**Calculated band gap and maximum atomic spin moment of crystals of space group R3**

The band gap and maximum atomic spin moment of 11 crystals of space group R3 appear in the table that follows. They come from calculations with TPSS, carried out in VASP 6.6.1. It should be borne in mind that the atomic positions and cell shapes come from a prior relaxation with PBEsol. The mean atomic mass is not a result of the calculations. It follows directly from the chemical formula.

\begin{tabular}{lrrr}
\hline
crystal & band gap (eV) & max. spin moment of an atom (μB) & mean atomic mass (u) \\
\hline
Co3RuSi4 & 0.000 & 0.317 & 48.8 \\
FeCo3Si4 & 0.000 & 0.461 & 43.1 \\
MgCuGeSnO6 & 0.000 & 0.646 & 37.5 \\
Mg2TaMoO6 & 0.181 & 0.871 & 42.2 \\
Fe3RuSn4 & 0.000 & 1.713 & 92.9 \\
Fe3RuPb4 & 0.000 & 2.496 & 137.2 \\
CaTiFe2O6 & 0.861 & 3.715 & 29.6 \\
FeRuBi2O6 & 0.000 & 3.736 & 67.1 \\
TiFe2PbO6 & 0.878 & 3.739 & 46.3 \\
HfFe2PbO6 & 1.004 & 3.771 & 59.3 \\
Fe2SnPbO6 & 0.591 & 3.776 & 53.4 \\
\hline
\end{tabular}

The band gap and the maximum atomic spin moment broadly rise together: the crystals with a larger band gap are, for the most part, those with a larger maximum atomic spin moment. This does not hold for every pair. Although the band gap of Mg2TaMoO6 (0.181 eV) is larger than that of FeRuBi2O6 (0.000 eV), the maximum atomic spin moment of Mg2TaMoO6 is smaller: 0.871 μB against 3.736 μB.

Of the crystals listed, 8 contain iron. Their mean maximum atomic spin moment is 2.926 μB, against 0.611 μB for the others. The largest maximum atomic spin moment in the table belongs to Fe2SnPbO6, at 3.776 μB, and the smallest to Co3RuSi4, at 0.317 μB.